The table lists the defect formation energy and density of states near the Fermi level of 16 point defects in crystals that contain aluminium, calculated with r2SCAN in VASP.

\begin{tabular}{lrrrr}
\hline
crystal & crystal structure & defect & defect formation energy (eV) & DOS within 0.4 eV of the Fermi level (states/eV per atom) \\
\hline
Al3Rh2Ru & P4/mmm & Ru-on-Al antisite (14-fold site), cell of 24 atoms & 3.27 & 0.40 \\
ThAl4C4 & I4/m & Th-on-Al antisite, cell of 27 atoms & 2.55 & 0.10 \\
Al3PN2 & P3m1 & Al vacancy (site 6 of 6), cell of 35 atoms & 0.80 & 0.09 \\
AlPd6BBi & P-6 & Pd vacancy (8-fold site), cell of 26 atoms & 0.89 & 0.34 \\
Al8CuPtW2 & P4/mmm & W vacancy (next to 8 Al and 2 Pt), cell of 23 atoms & 2.53 & 0.33 \\
Ti3Al8W & Amm2 & Al vacancy (next to 8 Al, 2 Ti and 2 W), cell of 35 atoms & 1.50 & 0.46 \\
Ti2AlCu & Pmmm & Cu vacancy, cell of 31 atoms & 2.01 & 0.87 \\
TaAlCu2 & P4/mmm & Al vacancy, cell of 31 atoms & 2.03 & 0.52 \\
Ta2Al5Ag & P4/mmm & Al vacancy (next to 8 Al and 4 Ta), cell of 31 atoms & 3.06 & 0.66 \\
Nb3Al & Pm-3n & Nb vacancy, cell of 31 atoms & 1.96 & 1.07 \\
Nb12Al3In & Pmmm & Nb vacancy (site 4 of 5), cell of 31 atoms & 2.06 & 1.06 \\
Al2Ni & CdI2 type & H interstitial, cell of 28 atoms & 0.32 & 0.38 \\
TiTaAl4 & Amm2 & Al vacancy (site 1 of 4), cell of 35 atoms & 1.66 & 0.40 \\
Al2CoRu & P4/mmm & Al-on-Co antisite, cell of 32 atoms & 0.82 & 0.46 \\
LuAl2 & cubic Laves & H interstitial, cell of 25 atoms & 0.14 & 0.42 \\
AlP & NiAs type & P interstitial, cell of 49 atoms & 2.58 & 0.12 \\
\hline
\end{tabular}

The defect formation energy ranges from 0.14 eV for the H interstitial in LuAl2 to 3.27 eV for the Ru-on-Al antisite in Al3Rh2Ru. The density of states near the Fermi level does not vary in any consistent way with the defect formation energy among these crystals. The defect formation energy of the Al vacancy in TaAlCu2 (2.03 eV) is close to that of the Nb vacancy in Nb12Al3In (2.06 eV). Their density of states near the Fermi level, however, differs clearly, at 0.52 states/eV per atom and 1.06 states/eV per atom. The pure elements serve as the reference for exchanged atoms in the defect energies, all defects being neutral.